### Results for antimony-doped crystals: distance to the site's neighbours, maximum gap near the Fermi level and change in volume per atom

Below you will find distance to the site's neighbours, maximum gap near the Fermi level and change in volume per atom of 9 antimony-doped crystals. The numbers come from r2SCAN calculations run in the unnamed code.

| crystal | crystal structure | defect | mean distance to neighbours (Å) | max. gap near the Fermi level (eV) | change in volume (%) |
|---|---|---|---|---|---|
| BiFeO3 | R3c | Sb-doped, cell of 40 atoms | 1.996 | 1.48 | 2.390 |
| SiC | P6_3mc | Sb-doped, cell of 32 atoms | 2.061 | 2.51 | 3.014 |
| BaZrO3 | I4/mcm | Sb-doped, cell of 30 atoms | 2.133 | 2.56 | 0.387 |
| ZrO2 | P2_1/c | Sb-doped, cell of 48 atoms | 2.210 | 2.02 | 0.586 |
| Al4C3 | R-3m | Sb-doped, cell of 63 atoms | 2.442 | 1.07 | 3.964 |
| ZnP2 | Pna2_1 | Sb-doped, cell of 24 atoms | 2.525 | 1.31 | 3.026 |
| CuInS2 | I-42d | Sb-doped, cell of 32 atoms | 2.651 | 0.41 | 1.313 |
| Ga2In2AsP3 | Cmm2 | Sb-doped, cell of 32 atoms | 2.662 | 0.87 | 1.488 |
| In2S3 | R-3c | Sb-doped, cell of 40 atoms | 2.840 | 0.35 | 2.031 |

For maximum gap near the Fermi level, the range runs from 0.35 eV for Sb-doped In2S3 up to 2.56 eV for Sb-doped BaZrO3. Sorting by distance to the site's neighbours mostly sorts by maximum gap near the Fermi level in reverse: crystals with a larger distance to the site's neighbours generally show a smaller maximum gap near the Fermi level.

Compare Sb-doped BaZrO3 with Sb-doped BiFeO3: Sb-doped BaZrO3 has the larger distance to the site's neighbours, 2.133 Å against 1.996 Å, and still its maximum gap near the Fermi level is larger, 2.56 eV against 1.48 eV. Taking the 3 crystals that contain indium as one group, their mean maximum gap near the Fermi level is 0.54 eV, while the rest of the table averages 1.82 eV.